### Crystals of four elements: effective hole mass, band gap and effective electron mass

The table below lists the effective hole mass, band gap and effective electron mass of 14 crystals of four elements, calculated with PBEsol in Quantum ESPRESSO. The mean atomic mass is taken from the formula of each crystal, not from the calculations.

| crystal | structure | hole mass (mₑ) | band gap (eV) | mean atomic mass (u) | electron mass (mₑ) |
|---|---|---|---|---|---|
| Mg2Hg2Se3S | Fmm2 | 0.20 | 0.618 | 89.8 | 0.1 |
| Mg2Zn3Cd3O8 | Pm | 0.39 | 0.499 | 44.4 | 0.1 |
| Ca2SiSnP4 | I-4 | 0.43 | 1.172 | 43.9 | 0.6 |
| MgZn4CdO6 | R3 | 0.49 | 0.855 | 41.2 | 0.2 |
| Mg6P3BrCl2 | R32 | 0.61 | 1.009 | 32.5 | 0.3 |
| KY2CuS4 | Cmcm | 0.64 | 0.869 | 51.1 | 0.7 |
| TaCu3SeS3 | R3m | 0.69 | 1.768 | 68.3 | 1.2 |
| Mg4PNCl2 | I-4m2 | 0.83 | 1.561 | 26.6 | 0.2 |
| KLiH2Se2 | P-4m2 | 0.91 | 2.241 | 34.3 | 0.4 |
| CaMgTi2O6 | Imm2 | 0.97 | 2.406 | 25.6 | 0.9 |
| SrCaMg2O8 | P-1 | 1.38 | 2.962 | 25.4 | 1.7 |
| YSc3B2N6 | Cm | 1.50 | 2.064 | 27.5 | 1.3 |
| Cs3TaNb2O9 | P4mm | 1.60 | 1.552 | 60.6 | 0.5 |
| ZrSi2GeO8 | P3m1 | 2.05 | 4.393 | 29.0 | 0.7 |

At 2.05 mₑ, the effective hole mass of ZrSi2GeO8 is the largest listed here. The smallest value, 0.20 mₑ, is that of Mg2Hg2Se3S. In general, the effective hole mass tends to be larger where the band gap is larger, though not in every case. Not every pair follows the pattern. For KLiH2Se2 and Cs3TaNb2O9, the band gaps are 2.241 eV and 1.552 eV, so KLiH2Se2 has the larger band gap, yet the effective hole masses are 0.91 mₑ and 1.60 mₑ, and the effective hole mass of KLiH2Se2 is the smaller one. A similar band gap does not mean a similar effective hole mass here: Mg4PNCl2 and Cs3TaNb2O9 have band gaps of 1.561 eV and 1.552 eV, but effective hole masses of 0.83 mₑ and 1.60 mₑ. The 3 crystals that contain sulfur have a mean effective hole mass of 0.51 mₑ, and the others one of 1.01 mₑ. Band gaps calculated with PBEsol are usually smaller than measured ones. Calculations of this kind do not show whether all of these crystals can be made, and some of them exist only on paper.